Computed values for films with (001) faces: electron affinity, band gap and ionisation energy

For each of 11 films with (001) faces, the table gives the electron affinity, band gap and ionisation energy as calculated with PBE in VASP 6.6.1. The geometries were taken from an earlier relaxation with PBEsol.

| crystal | crystal structure | film | electron affinity (eV) | band gap (eV) | ionisation energy (eV) |
|---|---|---|---|---|---|
| SiGe(001) | C2/c | 8.3 Å, H-capped | 3.52 | 1.44 | 4.96 |
| MgS(001) | – | 10 Å, Mg at the surface | 2.61 | 2.95 | 5.56 |
| Si3Ge2(001) | C2/m | 16.0 Å, H-capped | 3.78 | 0.81 | 4.59 |
| SiO2(001) | rutile | 6.7 Å | 4.40 | 2.40 | 6.80 |
| TiO2(001) | C2/m | 12.5 Å | 4.37 | 2.55 | 6.92 |
| HfSO(001) | P2_13 | 5.6 Å | 3.05 | 2.64 | 5.69 |
| Ge(001) | P4_32_12 | 8.8 Å, H-capped | 3.72 | 1.39 | 5.11 |
| SnTe(001) | rock salt | 6.3 Å | 3.27 | 0.52 | 3.79 |
| ZrO2(001) | P2_1/c | 10.4 Å | 3.42 | 3.59 | 7.01 |
| HfO2(001) | – | 8 Å, Hf at the surface | 2.04 | 3.17 | 5.21 |
| Si(001) | diamond | 10.9 Å, H-capped | 3.84 | 1.18 | 5.02 |

The band gaps and ionisation energies broadly rise together: crystals with a larger band gap mostly show a higher ionisation energy. Compare HfO2(001) with SiO2(001): the band gap is 3.17 eV for HfO2(001) and 2.40 eV for SiO2(001), so larger for HfO2(001), whereas the ionisation energy of HfO2(001), 5.21 eV, is lower than that of SiO2(001), 6.80 eV. MgS(001) and TiO2(001) likewise break the trend. The band gap of MgS(001) is larger, at 2.95 eV compared with 2.55 eV, whereas its ionisation energy is lower: 5.56 eV against 6.92 eV for TiO2(001). Of the crystals listed, 5 contain oxygen. Their mean band gap is 2.87 eV, compared with 1.38 eV for the others. At 3.59 eV, the band gap of ZrO2(001) is the largest in the table. The band gap of SnTe(001), at 0.52 eV, is the smallest.